The table below lists the shear modulus and bulk modulus of 15 crystals of two elements, calculated at the EAM level with LAMMPS 22 Jul 2025.

| crystal | shear modulus (GPa) | bulk modulus (GPa) |
|---|---|---|
| Re2W5 (C2/m) | 199 | 427.3 |
| WMo2 (I4/mmm) | 133 | 299.8 |
| TiTa7 (P2/m) | 64 | 176.5 |
| Ni3Pd (Cmmm) | 62 | 156.5 |
| Ni2Cu3 (Immm) | 61 | 150.9 |
| Pd5Pt (Pmmm) | 57 | 212.6 |
| NiPd (NiAs type) | 43 | 145.7 |
| TiAl3 (Pmm2) | 43 | 106.6 |
| Ti2Ta (P3m1) | 42 | 131.8 |
| TaPt5 (C2/m) | 35 | 227.4 |
| Ni5Ag2 (C2/m) | 33 | 120.9 |
| Ti3Ag5 (Amm2) | 33 | 113.9 |
| AgAu3 (Cu3Au type) | 32 | 156.0 |
| Al7Co (C2/m) | 27 | 83.4 |
| Al3Cu4 (R-3m) | 25 | 83.9 |

On the whole, crystals with a higher bulk modulus also have a higher shear modulus. AgAu3 and TiAl3 are an exception: the bulk modulus of AgAu3 is higher (156.0 GPa against 106.6 GPa), but its shear modulus of 32 GPa is lower than that of TiAl3 (43 GPa). The comparison of TaPt5 with Ni2Cu3 also runs counter to the pattern. The bulk modulus is higher for TaPt5 (227.4 GPa against 150.9 GPa), whereas the shear modulus of TaPt5 is lower (35 GPa against 61 GPa). The highest bulk modulus belongs to Re2W5 (427.3 GPa) and the lowest to Al7Co (83.4 GPa). The 3 crystals that contain aluminium have a mean bulk modulus of 91.3 GPa, against 193.3 GPa for the remainder.